Calculated outward shift of the neighbours, maximum shift of a host atom and defect formation energy for molybdenum vacancies

The following table gives the outward shift of the neighbours, maximum shift of a host atom and defect formation energy for 7 molybdenum vacancies. These values come from SevenNet-0+D3(BJ) calculations carried out in SevenNet.

| crystal | crystal structure | defect | mean outward shift of neighbours (Å) | max. shift of a host atom (Å) | defect formation energy (eV) |
|---|---|---|---|---|---|
| MoS2 | P6_3/mmc | Mo vacancy, cell of 23 atoms | -0.045 | 0.056 | 2.804 |
| WMoS4 | P-6m2 | Mo vacancy, cell of 23 atoms | -0.057 | 0.064 | 5.881 |
| WMoTe2S2 | P3m1 | Mo vacancy, cell of 23 atoms | -0.077 | 0.092 | 2.933 |
| WMo2Se3S3 | Cm | Mo vacancy (next to 2 S and 4 Se), cell of 26 atoms | -0.096 | 0.207 | 3.870 |
| MoSe2 | P6_3/mmc | Mo vacancy, cell of 23 atoms | -0.112 | 0.116 | 3.707 |
| MoSeS | P-6m2 | Mo vacancy (next to 6 Se), cell of 23 atoms | -0.117 | 0.119 | 3.763 |
| WMoSe4 | P-6m2 | Mo vacancy, cell of 23 atoms | -0.117 | 0.120 | 3.703 |

A larger outward shift of the neighbours is, in most cases, accompanied by a smaller maximum shift of a host atom. The Mo vacancy in WMo2Se3S3 departs from this trend. Its outward shift of the neighbours is larger than that of the Mo vacancy in MoSeS (-0.096 Å against -0.117 Å), yet its maximum shift of a host atom is larger (0.207 Å against 0.119 Å). Separating the 4 crystals that contain selenium from the rest gives a mean outward shift of the neighbours of -0.111 Å for this group and -0.060 Å for the remainder.

The defects carry no charge, and their energies assume exchange of atoms with the pure elements.